### Results on lattice parameter a and minimum direct gap for crystals of space group P4/nmm

Calculations with the unnamed plane-wave code at the rVV10 level have now been completed for 11 crystals of space group P4/nmm, and the table gives their lattice parameter a and minimum direct gap.

```
crystal,a (Å),minimum direct gap (eV)
MgSnSe2,5.2304,0.46
ZnGeSn2O4,3.8572,0.99
SrCdPF,4.2535,1.11
GeSnBr4,5.5519,1.37
CdSnO2,4.0916,1.38
SnPbBr4,5.6710,1.57
SnO,3.8902,2.03
ZnGeO2,3.8336,2.13
BiBrO,3.9846,2.19
SnPbCl4,5.4066,2.24
SnPbF4,4.4051,3.34
```

Ranked by minimum direct gap, SnPbF4 stands at the top with 3.34 eV and MgSnSe2 at the bottom with 0.46 eV. In this table, lattice parameter a and minimum direct gap show no clear relation to each other.